**Computed change in volume per atom and distance to the site's neighbours across point defects in crystals that contain zinc**

The table covers 12 point defects in crystals that contain zinc. Each row gives change in volume per atom and distance to the site's neighbours as calculated with PET-OMAD-S, using UPET 0.3.1.

| crystal | crystal structure | defect | change in volume (%) | mean distance to neighbours (Å) |
|---|---|---|---|---|
| ZnPb | CsCl type | Cd-doped, cell of 32 atoms | 1.065 | 3.20 |
| ZnTe | P6_422 | 8.33% Hg | 1.730 | 2.81 |
| ZnHg2Te3 | Imm2 | Cd-doped, cell of 30 atoms | 1.340 | 2.81 |
| Cu2ZnSnS4 | I-4 | 6.25% I | 2.947 | 2.79 |
| ZnSnSb2 | I-42d | 25% Al | -2.583 | 2.67 |
| SrCaZn4P4 | C2/m | In-doped, cell of 30 atoms | 1.908 | 2.53 |
| ZnCu2GeS4 | I-4 | In-doped, cell of 32 atoms | 2.045 | 2.48 |
| Mg3Zn4Se4S3 | Imm2 | 25% P | -1.926 | 2.36 |
| ZnHgTeS | P3m1 | Ga-doped, cell of 32 atoms | -0.832 | 2.35 |
| ZnCdO2 | Pmn2_1 | 12.5% In | -0.330 | 2.10 |
| ZnO | zinc blende | 6.25% H | -0.100 | 1.97 |
| ZnCdC2O6 | R-3 | 25% Ga | 4.923 | 1.76 |

In this table, the change in volume per atom does not follow the distance to the site's neighbours in any clear way.